**Table of minimum direct gaps for crystals of four elements**

Here are 10 crystals of four elements with their minimum direct gaps. The values come from mTASK calculations run in VASP. All structures come from an earlier relaxation with PBEsol. No calculation is behind the mean atomic mass. It is read off the formula.

| crystal | structure | minimum direct gap (eV) | mean atomic mass (u) |
|---|---|---|---|
| ScTaPb2O6 | I4/m | 3.9 | 73.6 |
| ZnCdTeSe | P3m1 | 2.2 | 96.1 |
| ZnAg2SiS4 | I-4 | 3.4 | 54.7 |
| MgGaInTe4 | I-4 | 2.3 | 102.7 |
| CaGaInTe4 | I-4 | 1.7 | 105.0 |
| Li2ZnSiS4 | I-4 | 5.4 | 29.4 |
| MgCdTeSe | P3m1 | 2.5 | 85.8 |
| ZnCu2SiS4 | I-4 | 2.9 | 43.6 |
| TaPb2BiO6 | I4/m | 2.9 | 90.0 |
| ZnAu2SiS4 | I-4 | 1.9 | 77.0 |

Of all the crystals here, CaGaInTe4 has the smallest minimum direct gap, 1.7 eV, and Li2ZnSiS4 the largest, 5.4 eV. As a rule, though with exceptions, the mean atomic mass is lower where the minimum direct gap is larger. This does not hold for ScTaPb2O6 and ZnCu2SiS4, though: the minimum direct gap of ScTaPb2O6 is larger (3.9 eV compared with 2.9 eV), yet its mean atomic mass is higher than that of ZnCu2SiS4 (73.6 u compared with 43.6 u). MgGaInTe4 and ZnAu2SiS4 are another exception: MgGaInTe4 has the larger minimum direct gap (2.3 eV against 1.9 eV), yet its mean atomic mass is higher (102.7 u against 77.0 u). Splitting the table: 4 crystals contain tellurium, and their mean minimum direct gap is 2.2 eV, against 3.4 eV for the remaining ones.